# Shear modulus and density of crystals that contain carbon

Using the unnamed code, the shear modulus and density of the 8 crystals that contain carbon collected in this table were computed with PBEsol.

```
crystal,shear modulus (GPa),density (g/cm³)
Ta8Nb2C5 (C2/m),142,13.7
VWC2 (P-3m1),222,11.0
ThB2C (R-3m),129,9.1
NbMo2CN2 (P3m1),216,8.8
Nb4CN2 (I4/mmm),159,8.2
Ni2BC (C2/m),80,7.3
SnC (zinc blende),87,6.8
YMnC (P4/nmm),51,6.0
```

With 13.7 g/cm³, Ta8Nb2C5 shows the highest density in the table, while the lowest density, 6.0 g/cm³, belongs to YMnC. In most cases, a higher density goes together with a higher shear modulus. One deviation concerns Ta8Nb2C5 and NbMo2CN2, where the density is higher for Ta8Nb2C5 (13.7 g/cm³, compared with 8.8 g/cm³ for NbMo2CN2) but the shear modulus of Ta8Nb2C5 (142 GPa) is lower than that of NbMo2CN2 (216 GPa). Likewise, ThB2C shows the higher density when compared with Nb4CN2 (9.1 g/cm³ and 8.2 g/cm³, respectively), but its shear modulus is lower (129 GPa against 159 GPa). On average, crystals that contain niobium (3 of them) show a density of 10.2 g/cm³, and the others one of 8.0 g/cm³.